Table of density of states near the Fermi level and Fermi velocity for crystals with the fcc structure

Elk was used with PBEsol+SOC for all entries. The table holds density of states near the Fermi level and Fermi velocity. It covers 10 crystals with the fcc structure. These calculations used fixed structures. They had been relaxed earlier with PBE.

```
crystal  DOS within 0.2 eV of the Fermi level (states/eV per atom)  mean Fermi velocity (×10⁵ m/s)
Al                                                            0.40                            15.0
In                                                            0.46                            14.1
Sb                                                            0.71                            13.2
Cu                                                            0.31                            10.7
Ru                                                            1.10                             6.6
Rh                                                            1.38                             5.7
Co                                                            1.19                             3.6
Ti                                                            1.72                             3.4
Ni                                                            1.71                             2.8
Pd                                                            2.18                             2.7
```

Among these crystals, Pd has the highest density of states near the Fermi level. Cu has the lowest one. The density of states near the Fermi level and the Fermi velocity tend to move in opposite directions. A higher density of states near the Fermi level usually comes with a lower Fermi velocity. An exception is In compared with Cu. Its density of states near the Fermi level is higher: 0.46 states/eV per atom versus 0.31 states/eV per atom. Its Fermi velocity is higher: 14.1 ×10⁵ m/s versus 10.7 ×10⁵ m/s.